### Crystals that contain indium and their elastic constant C12 and elastic constant C33

The table lists elastic constant C12 and elastic constant C33 for 13 crystals that contain indium. All values were calculated with PBE+D3(BJ) in VASP 6.6.1.

```
crystal,structure,C12 (GPa),C33 (GPa)
ScInO3,P3m1,140.53,80.9
InBPN,R3m,65.59,343.7
In2S3,P-3m1,39.12,40.8
InBi,P4/nmm,36.85,47.5
ScInSe3,P3m1,28.64,51.6
In4SeS3,P3m1,23.34,37.8
In2SeS,P-3m1,22.26,37.1
InSe,R3m,20.51,34.1
AlInTe2,P-6m2,19.27,31.7
GaIn3TeSe3,P3m1,17.73,37.7
GaIn3Te4,P3m1,17.41,32.9
InTe,R3m,16.42,33.1
InSbI3Cl3,P3,10.13,15.3
```

The highest elastic constant C33 in the table belongs to InBPN, at 343.7 GPa, and the lowest to InSbI3Cl3, at 15.3 GPa. As a rule, the entries with a higher elastic constant C33 are also those with a higher elastic constant C12. Compare ScInSe3 with In2S3. ScInSe3 has the higher elastic constant C33, 51.6 GPa against 40.8 GPa, and still its elastic constant C12 of 28.64 GPa is lower than the 39.12 GPa of In2S3.